Computed mean nearest-neighbour distance, static permittivity, electronic permittivity and Young's modulus for crystals of space group Fm-3m

We calculated the mean nearest-neighbour distance, static permittivity, electronic permittivity and Young's modulus of 12 crystals of space group Fm-3m. The method was PBEsol, and the runs were done in Quantum ESPRESSO 7.5.

```json
[
  {"crystal": "Cs2NaScCl6", "mean nearest-neighbour distance (Å)": 2.74, "static relative permittivity": 8.5, "electronic relative permittivity": 3.025, "Young's modulus (GPa)": 31.9},
  {"crystal": "Cs2PtH6", "mean nearest-neighbour distance (Å)": 1.99, "static relative permittivity": 5.8, "electronic relative permittivity": 2.864, "Young's modulus (GPa)": 14.8},
  {"crystal": "K2PtH6", "mean nearest-neighbour distance (Å)": 1.92, "static relative permittivity": 5.6, "electronic relative permittivity": 2.896, "Young's modulus (GPa)": 24.4},
  {"crystal": "Ba2ScNbO6", "mean nearest-neighbour distance (Å)": 2.19, "static relative permittivity": 50.3, "electronic relative permittivity": 5.252, "Young's modulus (GPa)": 245.7},
  {"crystal": "YScF6", "mean nearest-neighbour distance (Å)": 2.03, "static relative permittivity": 7.1, "electronic relative permittivity": 2.099, "Young's modulus (GPa)": 93.6},
  {"crystal": "K2MgZnF6", "mean nearest-neighbour distance (Å)": 2.16, "static relative permittivity": 8.0, "electronic relative permittivity": 2.230, "Young's modulus (GPa)": 104.1},
  {"crystal": "Li3Sb", "mean nearest-neighbour distance (Å)": 2.81, "static relative permittivity": 21.0, "electronic relative permittivity": 9.994, "Young's modulus (GPa)": 65.7},
  {"crystal": "Ca2OsH6", "mean nearest-neighbour distance (Å)": 1.90, "static relative permittivity": 11.3, "electronic relative permittivity": 4.755, "Young's modulus (GPa)": 107.1},
  {"crystal": "Sr2TaGaO6", "mean nearest-neighbour distance (Å)": 2.13, "static relative permittivity": 36.2, "electronic relative permittivity": 4.521, "Young's modulus (GPa)": 251.0},
  {"crystal": "Rb2PtH6", "mean nearest-neighbour distance (Å)": 1.95, "static relative permittivity": 5.6, "electronic relative permittivity": 2.804, "Young's modulus (GPa)": 19.5},
  {"crystal": "Cs2NaInCl6", "mean nearest-neighbour distance (Å)": 2.77, "static relative permittivity": 8.8, "electronic relative permittivity": 2.977, "Young's modulus (GPa)": 30.1},
  {"crystal": "RbKMg2F6", "mean nearest-neighbour distance (Å)": 2.18, "static relative permittivity": 6.8, "electronic relative permittivity": 2.181, "Young's modulus (GPa)": 114.8}
]
```

The Young's modulus and the static permittivity tend to move together. A higher Young's modulus usually comes with a higher static permittivity. There can be exceptions. RbKMg2F6 and Li3Sb break the pattern. The Young's modulus of RbKMg2F6 is higher: 114.8 GPa against 65.7 GPa. But its static permittivity is lower: 6.8 against 21.0. Look at the 3 crystals that contain platinum. On average their Young's modulus is 19.6 GPa. For the rest it is 116.0 GPa.